We start from 18 crystals that contain gallium. For each of them the table gives the shear modulus and maximum zone-centre phonon frequency without LO shift, calculated at the SevenNet-0 level with SevenNet 0.13.0.

```json
[
  {"crystal": "AlGaTe3 (C2/m)", "shear modulus (GPa)": 11.0, "max. phonon at Γ, no LO shift (cm⁻¹)": 240},
  {"crystal": "Ga2Cd3O6 (R3m)", "shear modulus (GPa)": 15.2, "max. phonon at Γ, no LO shift (cm⁻¹)": 539},
  {"crystal": "GaAlSb2 (R3m)", "shear modulus (GPa)": 16.8, "max. phonon at Γ, no LO shift (cm⁻¹)": 280},
  {"crystal": "AlGa3Sb2As2 (Pmm2)", "shear modulus (GPa)": 19.1, "max. phonon at Γ, no LO shift (cm⁻¹)": 307},
  {"crystal": "AlGaSbAs (Pm)", "shear modulus (GPa)": 19.7, "max. phonon at Γ, no LO shift (cm⁻¹)": 310},
  {"crystal": "GaInBAs3 (P3m1)", "shear modulus (GPa)": 21.9, "max. phonon at Γ, no LO shift (cm⁻¹)": 457},
  {"crystal": "Ga5Sb2AsP2 (Cm)", "shear modulus (GPa)": 21.9, "max. phonon at Γ, no LO shift (cm⁻¹)": 316},
  {"crystal": "GaIn5As2N4 (P31m)", "shear modulus (GPa)": 23.6, "max. phonon at Γ, no LO shift (cm⁻¹)": 439},
  {"crystal": "BaAlGaH2O3 (P-62c)", "shear modulus (GPa)": 31.7, "max. phonon at Γ, no LO shift (cm⁻¹)": 1144},
  {"crystal": "Al3Ga2As2P3 (Cm)", "shear modulus (GPa)": 33.3, "max. phonon at Γ, no LO shift (cm⁻¹)": 395},
  {"crystal": "Hf4AlGaC2 (P-6m2)", "shear modulus (GPa)": 53.3, "max. phonon at Γ, no LO shift (cm⁻¹)": 533},
  {"crystal": "ZnGa4CdO8 (F-43m)", "shear modulus (GPa)": 54.0, "max. phonon at Γ, no LO shift (cm⁻¹)": 718},
  {"crystal": "LuGaO3 (C2/m)", "shear modulus (GPa)": 54.5, "max. phonon at Γ, no LO shift (cm⁻¹)": 687},
  {"crystal": "Y2GaInO6 (P-6m2)", "shear modulus (GPa)": 56.2, "max. phonon at Γ, no LO shift (cm⁻¹)": 666},
  {"crystal": "YAlGaN3 (P2_1)", "shear modulus (GPa)": 60.6, "max. phonon at Γ, no LO shift (cm⁻¹)": 688},
  {"crystal": "La2Sc4GaInN8 (Cmmm)", "shear modulus (GPa)": 70.9, "max. phonon at Γ, no LO shift (cm⁻¹)": 657},
  {"crystal": "AlGa3InN5 (Imm2)", "shear modulus (GPa)": 80.7, "max. phonon at Γ, no LO shift (cm⁻¹)": 699},
  {"crystal": "Sc6GaInN8 (C2/m)", "shear modulus (GPa)": 103.6, "max. phonon at Γ, no LO shift (cm⁻¹)": 587}
]
```

Crystals with a higher maximum zone-centre phonon frequency without LO shift mostly have a higher shear modulus as well, although this is a tendency rather than a strict rule. BaAlGaH2O3 and Sc6GaInN8 go against this. The maximum zone-centre phonon frequency without LO shift is higher for BaAlGaH2O3 (1144 cm⁻¹) than for Sc6GaInN8 (587 cm⁻¹), whereas the shear modulus of BaAlGaH2O3, 31.7 GPa, is lower than that of Sc6GaInN8, 103.6 GPa. Another case that goes against the trend involves Ga2Cd3O6 and Ga5Sb2AsP2. Although the maximum zone-centre phonon frequency without LO shift of Ga2Cd3O6 (539 cm⁻¹) is higher than that of Ga5Sb2AsP2 (316 cm⁻¹), the shear modulus of Ga2Cd3O6 (15.2 GPa) is lower than that of Ga5Sb2AsP2 (21.9 GPa). Although Ga2Cd3O6 and Hf4AlGaC2 agree closely in maximum zone-centre phonon frequency without LO shift (539 cm⁻¹ and 533 cm⁻¹), the shear modulus of Ga2Cd3O6 is 15.2 GPa and that of Hf4AlGaC2 is 53.3 GPa.